# Computed effective hole mass, effective electron mass and band gap for a set of crystals of three elements

This table shows the effective hole mass, effective electron mass and band gap of 10 crystals of three elements. None of the values is measured: all were calculated in PySCF with RPBE. Before these calculations, the structures had been relaxed with another method, PBEsol.

```
crystal           hole mass (mₑ)  electron mass (mₑ)  band gap (eV)
ZrSn3C4 (P-43m)             0.73               0.392           1.79
BiSbTe3 (Pnma)              0.17               0.225           0.32
Cd2PbS3 (Cc)                1.06               0.758           1.97
Al3SbAs2 (P3m1)             0.24               0.107           0.74
Al4AsP3 (R3m)               0.35               0.335           1.46
LiAgCl2 (P4/mmm)            0.60               0.309           1.46
Sc5GaN6 (P2/m)              0.39               0.231           0.35
TiCdN2 (R-3m)               0.33               1.083           0.84
BaCa2S3 (P-3m1)             0.49               0.413           2.18
CaPbTe2 (R-3m)              0.25               0.192           1.52
```

There is a tendency in the table for the effective hole mass to be larger where the band gap is larger. We should not read too much into this tendency. For CaPbTe2 the band gap is 1.52 eV and for Sc5GaN6 it is 0.35 eV, so CaPbTe2 has the larger band gap. Its effective hole mass, however, is smaller, at 0.25 mₑ against 0.39 mₑ. The effective hole mass of Cd2PbS3, 1.06 mₑ, is the largest in the table, while that of BiSbTe3, 0.17 mₑ, is the smallest.